This entry gives the calculated densities of states near the Fermi level for 18 crystals that contain rhenium, obtained with LDA in GPAW 26.7.0. The calculations use crystal structures relaxed beforehand with another method, rev-vdW-DF2. The mean atomic mass listed here derives from the formula and needs no calculation.

```
crystal             mean atomic mass (u)  DOS within 0.2 eV of the Fermi level (states/eV per atom)
VReS4 (P-6m2)                         61                                                       0.94
ReSnTe4 (P3m1)                       136                                                       0.87
TiReSe2S2 (P3m1)                      76                                                       0.86
NbReSe4 (P-6m2)                       99                                                       0.80
RePbSe2S2 (P3m1)                     103                                                       0.80
ReSeS (P6_3mc)                        99                                                       0.75
TiReSe4 (P-6m2)                       92                                                       0.73
ReWTe2Se2 (P3m1)                     131                                                       0.60
PtReSe4 (P2/m)                       116                                                       0.60
ReWTe3Se (P3m1)                      139                                                       0.56
ReSnTe2S2 (P-6m2)                    104                                                       0.55
ReMoTe2Se2 (P-6m2)                   116                                                       0.49
ReMoS4 (Cm)                           68                                                       0.46
ReMoSe4 (Cm)                         100                                                       0.43
HfReSe2S2 (P-6m2)                     98                                                       0.42
ReSn2Se3S3 (P3m1)                     84                                                       0.41
ReMoTe4 (Cm)                         132                                                       0.41
TaReSe4 (P2/m)                       114                                                       0.33
```

The density of states near the Fermi level ranges from 0.33 states/eV per atom for TaReSe4 to 0.94 states/eV per atom for VReS4. In these crystals, the density of states near the Fermi level does not follow the mean atomic mass in any clear way.